The table lists the density, volume per atom and maximum zone-centre phonon frequency without LO shift of 15 crystals of the CsCl type, calculated with PET-OMat-S in UPET.

```
crystal	density (g/cm³)	volume per atom (Å³)	max. phonon at Γ, no LO shift (cm⁻¹)
AlAg	6.68	16.7	186.9
ThLa	8.89	34.6	75.1
ZrCo	7.66	16.3	175.2
GdCd	8.23	27.2	104.3
TmMg	6.10	26.3	214.2
ZrPb	10.26	24.1	134.1
CoB	7.58	7.6	331.9
ScAl	3.09	19.3	277.9
BaIn	5.34	39.2	82.6
TiBe	3.75	12.6	474.1
CuAg	9.61	14.8	183.3
BaZn	4.80	35.1	91.1
GdCu	8.51	21.5	119.2
ZrRh	9.02	17.9	158.1
DyZn	8.35	22.7	123.7
```

The largest volume per atom in the table belongs to BaIn (39.2 Å³). The smallest belongs to CoB (7.6 Å³). Volume per atom and maximum zone-centre phonon frequency without LO shift broadly run against each other in this set, with a larger volume per atom usually matched by a lower maximum zone-centre phonon frequency without LO shift. TmMg and ZrRh run against this tendency. The volume per atom of TmMg is larger (26.3 Å³ against 17.9 Å³), yet its maximum zone-centre phonon frequency without LO shift is higher (214.2 cm⁻¹ against 158.1 cm⁻¹).